**Net spin moments per atom of crystals that contain sulfur**

This table holds the net spin moments per atom that I calculated for 16 crystals that contain sulfur. The calculations were done with RPBE in SIESTA. The crystal structures were relaxed beforehand with PBEsol. Unlike the other values, the mean atomic mass follows from the formula alone. The results do not establish that all of these crystals can be made. Some of them are only known on paper.

| crystal | net moment per atom (μB) | mean atomic mass (u) |
|---|---|---|
| VTl2CS (P-6m2) | 0.19 | 100.8 |
| Co3PtSnS2 (R-3m) | 0.41 | 79.2 |
| Co3PtGeS2 (R-3m) | 0.41 | 72.7 |
| Co3PtSiS2 (R-3m) | 0.39 | 66.3 |
| VIn2CS (P-6m2) | 0.14 | 64.9 |
| Ta2NbVS8 (Pmmm) | 0.14 | 63.5 |
| Ba2Co2S2OF2 (I4/mmm) | 0.64 | 56.7 |
| Ba2Ni2S2OF2 (I4/mmm) | 0.24 | 56.7 |
| Ba2Fe2S2OF2 (I4/mmm) | 0.88 | 56.1 |
| Rb2VCS (P-6m2) | 0.31 | 53.2 |
| ZnFe2S4 (spinel) | 0.29 | 43.6 |
| MnS (NiAs type) | 0.00 | 43.5 |
| ZnCr2S4 (spinel) | 0.86 | 42.5 |
| Mn5S8 (C2/m) | 0.16 | 40.9 |
| Mn2SO (P-4m2) | 0.00 | 39.5 |
| Na2VCS (P-6m2) | 0.27 | 28.2 |

The mean net spin moment per atom is 0.05 μB for the 3 crystals that contain manganese and 0.40 μB for those that do not. Within this set, the mean atomic mass does not follow the net spin moment per atom in any recognizable manner.